# Crystals that contain gallium: computed formation energy, density of states near the Fermi level and volume per atom

Listed here are the formation energy, density of states near the Fermi level and volume per atom of 11 crystals that contain gallium. All values were obtained from r2SCAN calculations run in VASP.

| crystal | structure | formation energy (eV/atom) | DOS within 0.2 eV of the Fermi level (states/eV per atom) | volume per atom (Å³) |
|---|---|---|---|---|
| Ga2Re | P6_3/mmc | 0.298 | 0.33 | 16.013 |
| AlGa3Sb3N | Pmm2 | -0.077 | 0.12 | 23.193 |
| AlGa3Bi3P | Pmm2 | -0.087 | 0.04 | 28.681 |
| GaAgTe2 | P3m1 | -0.141 | 0.35 | 27.286 |
| Ga3In2Sb5 | R3m | -0.214 | 0.02 | 31.411 |
| GaIn3Sb4 | R3m | -0.225 | 0.03 | 33.668 |
| GaPt6Bi | P4/mmm | -0.235 | 0.45 | 16.331 |
| GaFeCo2 | Heusler | -0.279 | 0.39 | 11.384 |
| Ga4As2PN | R3m | -0.286 | 0.05 | 19.203 |
| Ga4SbN3 | P3m1 | -0.366 | 0.12 | 15.550 |
| Ga3Pt2 | P-3m1 | -0.646 | 0.23 | 16.387 |

In terms of density of states near the Fermi level, GaPt6Bi comes out on top with 0.45 states/eV per atom, and Ga3In2Sb5 at the bottom with 0.02 states/eV per atom. Volume per atom and density of states near the Fermi level run roughly against each other: the crystals with a larger volume per atom mostly have a lower density of states near the Fermi level.

An exception is found for GaAgTe2 and Ga4SbN3: GaAgTe2 has the larger volume per atom of the two (27.286 Å³ against 15.550 Å³), yet its density of states near the Fermi level is higher (0.35 states/eV per atom against 0.12 states/eV per atom). GaPt6Bi and Ga3Pt2 have almost the same volume per atom (16.331 Å³ and 16.387 Å³), but clearly differ in density of states near the Fermi level (0.45 states/eV per atom and 0.23 states/eV per atom).